# Table of Poisson's ratio, formation energy and transverse speed of sound: crystals that contain copper

This table holds calculated Poisson's ratio, formation energy and transverse speed of sound for 15 crystals that contain copper. The calculations were done in MACE at the MACE-MPA-0 level.

```
crystal          structure  Poisson's ratio  formation energy (eV/atom)  transverse speed of sound (km/s)
CuCl           zinc blende             0.38                      -0.483                              1.51
Cu4AgSn                 C2             0.38                       0.054                              1.75
La2GaCu             P4/mmm             0.31                      -0.361                              1.75
Cu2HgSiSe4           I-42m             0.34                      -0.297                              1.85
Ti2TaNbCu2Ru2         Pmm2             0.38                      -0.222                              2.13
NiCu3           Cu3Au type             0.33                       0.013                              2.48
CoCu3           Cu3Au type             0.32                       0.158                              2.53
CuRu2Sn            Heusler             0.32                       0.092                              2.57
TiCu2               P6/mmm             0.35                      -0.113                              2.65
CoNi2Cu               P3m1             0.31                       0.041                              2.90
Ni5Cu                   Cm             0.31                       0.033                              2.93
CoCuRu                P3m1             0.30                       0.207                              3.03
Ti2AlCu             P4/mmm             0.31                      -0.233                              3.17
Al2CoCuRu2            Cmmm             0.28                      -0.299                              3.37
MgAl4CuO8            F-43m             0.29                      -2.781                              4.68
```

- If we separate the 3 crystals that contain aluminium from the rest, their mean Poisson's ratio is 0.29, against 0.34 for the rest.
- As a rule, the transverse speed of sound is lower where the Poisson's ratio is higher, though the rule is not strict.
- Compare TiCu2 with La2GaCu. The Poisson's ratio of TiCu2 is higher (0.35 against 0.31), while its transverse speed of sound is higher (2.65 km/s against 1.75 km/s), contrary to the tendency.